### Band gaps for crystals of space group P3m1 that contain sulfur

The data cover 7 crystals of space group P3m1 that contain sulfur. Their band gaps were computed in Elk at the PBE level. Before these calculations, all structures were relaxed with PBE+D3(BJ). The mean atomic mass follows directly from the formula of each crystal.

```
crystal,mean atomic mass (u),band gap (eV)
Al4Se3S,47,1.14
Sn2SeS3,69,0.61
GaIn3Se2S2,80,0.57
WMoSe2S2,84,0.72
ReMoSe2S2,84,0.00
TaMoSe3S,91,0.00
TaWSe2S2,98,0.00
```

Crystals with a larger band gap mostly have a lower mean atomic mass. This is a tendency, and exceptions occur. WMoSe2S2 and GaIn3Se2S2 go against this tendency. WMoSe2S2 has the larger band gap of the two (0.72 eV against 0.57 eV). Yet its mean atomic mass is higher (84 u against 80 u).